# Table of formation energy and minimum direct gap: crystals of space group C2

This table holds calculated formation energy and minimum direct gap for 14 crystals of space group C2. The method is r2SCAN, and the program is the unnamed code.

| crystal | formation energy (eV/atom) | minimum direct gap (eV) |
|---|---|---|
| GeC2O6 | -1.194 | 5.74 |
| Cs2Ag2SiGeO6 | -1.665 | 2.07 |
| GeC3O8 | -1.114 | 5.17 |
| NaCuH2S2 | -0.442 | 2.85 |
| Rb2Ag2SiGeO6 | -1.660 | 2.00 |
| SiC3O8 | -1.407 | 7.60 |
| Cd3Cu2Sn3O8 | -1.095 | 0.95 |
| YAlSi2O7 | -3.298 | 5.67 |
| Al2Cu2SeS3 | -0.927 | 2.02 |
| TiC3O8 | -1.482 | 2.99 |
| Li2TaNbO6 | -2.806 | 4.32 |
| LaYSi2O7 | -3.475 | 5.36 |
| Sn3CO8 | -1.504 | 2.51 |
| K2Ag2SiGeO6 | -1.675 | 1.81 |

Of all entries, NaCuH2S2 has the highest formation energy (-0.442 eV/atom) and LaYSi2O7 the lowest (-3.475 eV/atom). In this table, minimum direct gap and formation energy show no clear relation. With almost equal minimum direct gaps, 5.74 eV and 5.67 eV, GeC2O6 and YAlSi2O7 still differ clearly in formation energy: -1.194 eV/atom against -3.298 eV/atom. Averaged over the 3 crystals that contain copper, the formation energy is -0.821 eV/atom. Over the remaining crystals it is -1.935 eV/atom. One element changes down a group, yet the formation energy rises at some steps and falls at others (K2Ag2SiGeO6 -1.675 eV/atom, Rb2Ag2SiGeO6 -1.660 eV/atom, Cs2Ag2SiGeO6 -1.665 eV/atom).